**Crystals of space group R-3: minimum optical phonon frequency and birefringence**

The table lists the minimum optical phonon frequency and birefringence of 6 crystals of space group R-3, calculated with PBE in VASP. The mean atomic mass is not a calculated result but follows from the formula.

| crystal | mean atomic mass (u) | min. optical phonon at Γ (cm⁻¹) | birefringence, extraordinary less ordinary index |
|---|---|---|---|
| RbAsF6 | 34.3 | 41 | 0.0000 |
| KAsF6 | 28.5 | 49 | 0.0139 |
| NaAsF6 | 26.5 | 53 | 0.0000 |
| LiAsF6 | 24.5 | 71 | 0.0000 |
| MgCdC2O6 | 25.7 | 132 | -0.2314 |
| Sc3GaO6 | 30.1 | 160 | -0.1104 |

In most cases, a higher minimum optical phonon frequency goes with a lower birefringence. KAsF6 and RbAsF6 run against this tendency: KAsF6 has the higher minimum optical phonon frequency (49 cm⁻¹ against 41 cm⁻¹), yet its birefringence is higher (0.0139 against 0.0000). The birefringence ranges from -0.2314 for MgCdC2O6 to 0.0139 for KAsF6.